Using SevenNet-0 in SevenNet, we calculated the volume per atom and density of 10 crystals of four elements, and the results are listed below. The mean atomic mass is not a calculated result. It follows directly from the formula.

| crystal | structure | mean atomic mass (u) | volume per atom (Å³) | density (g/cm³) |
|---|---|---|---|---|
| LiNb2HO6 | R3 | 29 | 10.119 | 4.76 |
| Al4SiSnO10 | Amm2 | 26 | 10.393 | 4.14 |
| SrAl2SnO6 | I-42m | 36 | 10.685 | 5.54 |
| SiGeSn2O8 | Pm | 39 | 10.691 | 6.03 |
| HfTiGe2O6 | Fm-3m | 47 | 12.640 | 6.14 |
| Ba2TaAlO6 | P4/mmm | 58 | 13.228 | 7.26 |
| Ba2TiRuO6 | Pmm2 | 52 | 13.338 | 6.47 |
| NbCo3Rh3W | P-4m2 | 95 | 13.479 | 11.74 |
| SrCaPb2O6 | P4/mmm | 64 | 15.509 | 6.83 |
| CdHgTeSe | R3m | 130 | 33.515 | 6.44 |

Of all entries, CdHgTeSe has the largest volume per atom at 33.515 Å³, and LiNb2HO6 has the smallest volume per atom at 10.119 Å³. On the whole, mean atomic mass and volume per atom go together here: where the mean atomic mass is higher, the volume per atom is usually larger too. Exceptions exist. Take LiNb2HO6: its mean atomic mass, 29 u, is higher than that of Al4SiSnO10, 26 u. Yet its volume per atom, 10.119 Å³, is smaller than that of Al4SiSnO10, 10.393 Å³.